Formation energy and density of states near the Fermi level of crystals that contain gold

For this table I ran VASP 6.6.1 with r2SCAN on 17 crystals that contain gold and took their formation energy and density of states near the Fermi level from the output.

| crystal | formation energy (eV/atom) | DOS within 0.2 eV of the Fermi level (states/eV per atom) |
|---|---|---|
| Au3BiSe4 (C2/m) | -0.11 | 0.243 |
| In4Au (I4/mmm) | -0.06 | 0.391 |
| ThAu2Si2 (I4/mmm) | -0.58 | 0.279 |
| Ag3Au2 (R-3m) | -0.05 | 0.255 |
| Y3Mg3Ag2Au (Amm2) | -0.25 | 0.878 |
| Mg5Au (R32) | -0.21 | 0.270 |
| AuSn2Sb2 (C222) | 0.11 | 0.435 |
| Au4NCl (I-4m2) | 0.55 | 0.185 |
| AuPd2SnSb (P3m1) | -0.29 | 0.364 |
| AuPb4 (Ccce) | -0.06 | 0.502 |
| AlAgAu (R3m) | -0.13 | 0.265 |
| SrZnAu5 (I-4m2) | -0.45 | 0.352 |
| Cu5AuSn2 (Pmm2) | 0.02 | 0.251 |
| Au3Pb (Pmmn) | -0.04 | 0.284 |
| GaAuTe2 (C2/m) | -0.13 | 0.466 |
| VAu3O4 (I-42m) | -0.70 | 0.332 |
| V8Au (I4/mmm) | -0.07 | 0.960 |

Density of states near the Fermi level and formation energy don't seem to be connected here in any obvious way.